### Computed band gaps of crystals of space group I-4

Below you find the band gaps for 15 crystals of space group I-4. The numbers are calculated values. We used HSE06 in VASP. The crystal structures were relaxed beforehand with a different method, PBE. The mean atomic mass is not a calculated result. It follows from the formula.

```
crystal,band gap (eV),mean atomic mass (u)
Si5GeN8,5.112,23.22
SnSiO4,4.939,35.13
LuYV2O8,4.079,41.15
LiFePO4,3.708,22.54
Zr2SiPbO8,3.481,45.48
Al2CuAgS4,2.930,44.20
ZnHgSiS4,2.803,60.33
Al5AsP4,2.297,33.37
CaLa4CdSe8,2.163,95.71
ZnHgSiSe4,2.130,87.13
ZnHgSiTe4,1.770,114.92
GeSn5N8,1.266,55.59
In2CuAgS4,1.174,66.16
Cu2HgSiTe4,0.837,108.27
AlIn4Sb5,0.445,109.51
```

The band gap spans a range from 0.445 eV for AlIn4Sb5 to 5.112 eV for Si5GeN8. Crystals with a higher mean atomic mass tend to have a smaller band gap. Compare Zr2SiPbO8 with Al5AsP4. The mean atomic mass is 45.48 u for Zr2SiPbO8 and 33.37 u for Al5AsP4. By the tendency, you would expect the opposite of what we find: the band gap of Zr2SiPbO8 is larger, 3.481 eV against 2.297 eV.